Calculated with PBEsol in VASP 6.6.1, the mean nearest-neighbour distance and net spin moment per atom of 8 crystals that contain nickel are collected in the table below.

```
crystal,structure,mean nearest-neighbour distance (Å),net moment per atom (μB)
NiCu,P-6m2,2.46,0.3
Fe2Ni5Pd4Pt,Pm,2.52,0.9
NaNiO2,P2_1/c,2.00,0.2
Fe3CoNiPt3,P2/m,2.56,1.5
Mn2NiPd,I4/mmm,2.59,2.2
CoNi2Ru3Si3,I-4m2,2.34,0.2
MnInNiAu,P4_2/mmc,2.76,1.0
MnFeNi5Pt,P4/mmm,2.50,1.2
```

The largest mean nearest-neighbour distance in the table belongs to MnInNiAu (2.76 Å), the smallest to NaNiO2 (2.00 Å). Where the mean nearest-neighbour distance is larger, the net spin moment per atom tends to be larger too. Against the tendency, MnInNiAu has a larger mean nearest-neighbour distance than Fe3CoNiPt3 (2.76 Å against 2.56 Å) and still a net spin moment per atom that is smaller, 1.0 μB against 1.5 μB.